## Maximum gap near the Fermi level and change in volume per atom across a set of calcium-doped crystals

Each row of the table is one of 18 calcium-doped crystals, and the columns give the maximum gap near the Fermi level and change in volume per atom. These values were obtained by calculation with PBEsol in Quantum ESPRESSO.

```
crystal     crystal structure                      defect  max. gap near the Fermi level (eV)  change in volume (%)
BaH2                     Pnma  Ca-doped, cell of 24 atoms                                2.32                -4.856
BaTiO3                    R3m  Ca-doped, cell of 45 atoms                                2.30                -1.180
Ba3SrNb2O9              P-3m1  Ca-doped, cell of 30 atoms                                2.93                -1.110
BaZrO3       cubic perovskite  Ca-doped, cell of 35 atoms                                3.23                -0.558
Sr4As2O                I4/mmm  Ca-doped, cell of 35 atoms                                1.13                -0.502
Sr3Ti2O7               I4/mmm  Ca-doped, cell of 48 atoms                                1.93                -0.427
YGaN2                   P-4m2  Ca-doped, cell of 32 atoms                                0.51                -0.142
YAlO3                    Imma  Ca-doped, cell of 40 atoms                                4.49                 0.042
YGa2InN4                  I-4  Ca-doped, cell of 32 atoms                                1.10                 0.127
YNbNi2Sn2                 R3m  Ca-doped, cell of 24 atoms                                0.31                 0.504
YAsO4                  I4_1/a  Ca-doped, cell of 24 atoms                                3.69                 1.162
Sc3In2N5                 C2/m  Ca-doped, cell of 30 atoms                                1.50                 1.542
Sc2CdS4                spinel  Ca-doped, cell of 28 atoms                                1.21                 1.694
Sc2ZnO4                   R3m  Ca-doped, cell of 28 atoms                                2.83                 1.728
SnS2                 I4_1/amd  Ca-doped, cell of 24 atoms                                0.86                 3.437
SnO2                 P4_2/mnm  Ca-doped, cell of 24 atoms                                1.33                 3.516
LiNbO2               P6_3/mmc  Ca-doped, cell of 32 atoms                                1.64                 3.602
NaHF2                  I4/mcm  Ca-doped, cell of 32 atoms                                6.47                 8.337
```

- Of all the crystals listed, Ca-doped NaHF2 has the largest maximum gap near the Fermi level and Ca-doped YNbNi2Sn2 the smallest maximum gap near the Fermi level, with 6.47 eV and 0.31 eV.
- The change in volume per atom and the maximum gap near the Fermi level do not follow each other in any clear way across these crystals.
- If we take only the crystals that contain tin, there are 3 of them, and their mean maximum gap near the Fermi level is 0.83 eV. The remaining ones come to 2.49 eV.